### Computed volume per atom, density and band gap for a set of crystals that contain oxygen

For 11 crystals that contain oxygen, the table reports volume per atom, density and band gap as obtained from calculations with PBEsol+U. These calculations were carried out in the unnamed code.

```
crystal	volume per atom (Å³)	density (g/cm³)	band gap (eV)
RbScO2 (P6_3/mmc)	16.2	4.165	0.919
BaCaTi2O6 (Fm-3m)	12.1	5.085	2.306
Sr2ZrTiO6 (Fm-3m)	12.9	5.277	2.679
BaCaZr2O6 (Fm-3m)	14.2	5.329	3.229
MgGeSn2O6 (R3)	12.3	5.833	1.897
BaSrHfTiO6 (Pmmm)	13.2	6.910	2.638
HfTiO4 (P2_1/c)	11.4	7.032	2.472
BaCaHf2O6 (Fm-3m)	14.0	7.497	3.614
HfTiO4 (I4_1/a)	10.5	7.623	3.518
HfTiO4 (P-4m2)	10.3	7.774	2.708
ZrHf2TiO8 (I-4)	10.8	7.973	3.712
```

Across the table, the volume per atom is largest for RbScO2 and smallest for HfTiO4 (P-4m2). The two values are 16.2 Å³ and 10.3 Å³. Crystals with a higher density tend to have a smaller volume per atom. BaCaHf2O6 runs against this tendency when compared with BaCaTi2O6. Its density is higher, with 7.497 g/cm³ as opposed to 5.085 g/cm³. Its volume per atom, however, is larger, with 14.0 Å³ as opposed to 12.1 Å³. The higher density of BaCaHf2O6 follows from the mass of its atoms. Their mean is 63.04 u, against 36.91 u for BaCaTi2O6. The larger volume per atom of BaCaHf2O6 does not offset this. The mean volume per atom is 11.6 Å³ over the 7 crystals that contain titanium. Over all other crystals it is 14.2 Å³. With 7.497 g/cm³ and 7.623 g/cm³, the densities of BaCaHf2O6 and HfTiO4 (I4_1/a) are close. Their volumes per atom of 14.0 Å³ and 10.5 Å³ are not.